For 20 crystals of space group P4/mmm that contain oxygen I calculated the minimum direct gap, density and mean nearest-neighbour distance with PBE, using Quantum ESPRESSO, and collected the results in the table below.

```
crystal      minimum direct gap (eV)  density (g/cm³)  mean nearest-neighbour distance (Å)
KLaHf2O6                       3.675            7.467                                 2.22
RbLaHf2O6                      3.642            7.923                                 2.23
CsYHf2O6                       3.326            7.871                                 2.22
RbLaZr2O6                      3.210            5.766                                 2.25
LuYGa2O6                       3.085            7.467                                 2.06
KHf2BiO6                       2.755            8.291                                 2.22
Ca2TiSnO6                      2.505            4.540                                 2.11
BaSrO2                         2.332            5.369                                 2.71
NaTi2BiO6                      2.291            5.931                                 2.10
KLaTi2O6                       2.107            5.046                                 2.11
Li2TaNbO6                      2.094            5.140                                 2.13
LiLaSn2O6                      1.995            5.878                                 2.19
La2MgTiO6                      1.914            6.050                                 2.09
Hf2TiPb3O9                     1.807            9.422                                 2.18
Sr3Ti2PbO9                     1.310            5.879                                 2.15
Sr2NbAlO6                      1.167            5.262                                 2.10
Ba4Sn5PbO15                    1.047            7.329                                 2.25
K6IBrO2                        0.972            2.633                                 2.86
NbGaSn2O6                      0.950            6.448                                 2.12
WMoO6                          0.265            5.574                                 1.91
```

If you sort by mean nearest-neighbour distance, K6IBrO2 comes out on top with 2.86 Å and WMoO6 at the bottom with 1.91 Å. In this table I can't see any clear relation between mean nearest-neighbour distance and minimum direct gap. Compare KHf2BiO6 and Ba4Sn5PbO15. Their mean nearest-neighbour distance is almost equal, 2.22 Å and 2.25 Å, while the minimum direct gap is 2.755 eV for KHf2BiO6 and 1.047 eV for Ba4Sn5PbO15.